This table gathers calculated values of maximum gap near the Fermi level, change in volume per atom and distance to the site's neighbours for 10 point defects in crystals that contain tin. The calculations used r2SCAN and were run in VASP.

\begin{tabular}{lrrrrr}
\hline
crystal & crystal structure & defect & max. gap near the Fermi level (eV) & change in volume (\%) & mean distance to neighbours (Å) \\
\hline
GeSn3O8 & Pmmm & Al-doped, cell of 24 atoms & 2.06 & -2.83 & 1.9531 \\
Si2SnN4 & Pm & Cr-doped, cell of 28 atoms & 0.79 & 1.72 & 1.8283 \\
Si5SnC6 & Cm & Ga-doped, cell of 24 atoms & 1.33 & 1.63 & 2.0021 \\
ZrSiGeSnO8 & Pm & 6.25\% N & 1.75 & 1.03 & 2.0004 \\
SnS & Pnma & Sb-doped, cell of 32 atoms & 0.76 & -1.14 & 2.5763 \\
SnS2 & Fd-3m & As-doped, cell of 24 atoms & 0.36 & -1.80 & 2.5065 \\
SiGe4SnN8 & Pm & 12.5\% S & 1.18 & 11.43 & 2.3728 \\
Ge2SnN4 & P2\_1/m & Si-doped, cell of 28 atoms & 1.76 & -1.44 & 1.7558 \\
Cu2ZnSnS4 & I-42m & Lu-doped, cell of 32 atoms & 0.55 & 0.81 & 2.5288 \\
Si7SnC8 & Pm & 6.25\% N & 1.82 & -0.60 & 1.9205 \\
\hline
\end{tabular}

As a general tendency, the distance to the site's neighbours is smaller in crystals whose maximum gap near the Fermi level is larger. ZrSiGeSnO8 with 6.25% N and Cr-doped Si2SnN4 go against this trend: ZrSiGeSnO8 with 6.25% N has the larger maximum gap near the Fermi level of the two (1.75 eV against 0.79 eV), yet its distance to the site's neighbours is larger (2.0004 Å against 1.8283 Å). The 3 crystals that contain sulfur have a mean distance to the site's neighbours of 2.5372 Å, compared with 1.9761 Å for the rest.